The table lists formation energy, density, mean nearest-neighbour distance and band gap for 11 crystals of space group R3 that contain phosphorus. All values were calculated with r2SCAN in VASP.

<table>
<tr><th>crystal</th><th>formation energy (eV/atom)</th><th>density (g/cm³)</th><th>mean nearest-neighbour distance (Å)</th><th>band gap (eV)</th></tr>
<tr><td>Ge4P5N3</td><td>0.256</td><td>4.80</td><td>1.94</td><td>0.0</td></tr>
<tr><td>Ge4P7N</td><td>0.170</td><td>4.35</td><td>2.13</td><td>0.0</td></tr>
<tr><td>In7As6P</td><td>−0.389</td><td>5.42</td><td>2.62</td><td>0.2</td></tr>
<tr><td>Ti3Cu2P6TeO24</td><td>−2.378</td><td>3.52</td><td>1.62</td><td>0.7</td></tr>
<tr><td>Ti3CuAgP6TeO24</td><td>−2.387</td><td>3.60</td><td>1.62</td><td>1.0</td></tr>
<tr><td>InSnPS6</td><td>−0.298</td><td>4.04</td><td>2.32</td><td>1.0</td></tr>
<tr><td>Ga7As6P</td><td>−0.465</td><td>5.14</td><td>2.42</td><td>1.1</td></tr>
<tr><td>Ag6SbPS6</td><td>−0.193</td><td>5.35</td><td>2.35</td><td>1.3</td></tr>
<tr><td>Al7As6P</td><td>−0.648</td><td>3.53</td><td>2.43</td><td>1.8</td></tr>
<tr><td>Ti3Ag2P6TeO24</td><td>−2.407</td><td>3.72</td><td>1.63</td><td>2.3</td></tr>
<tr><td>RbKSn8P6O24</td><td>−2.126</td><td>3.93</td><td>1.72</td><td>4.1</td></tr>
</table>

The highest formation energy in the table belongs to Ge4P5N3. The lowest belongs to Ti3Ag2P6TeO24. There is a tendency here. A higher density mostly means a higher formation energy. In7As6P and Ge4P5N3 are one exception. The density of In7As6P is higher (5.42 g/cm³ against 4.80 g/cm³). But its formation energy is lower (−0.389 eV/atom against 0.256 eV/atom). The mean formation energy is −2.325 eV/atom for the 4 crystals that contain oxygen, and −0.224 eV/atom for the others.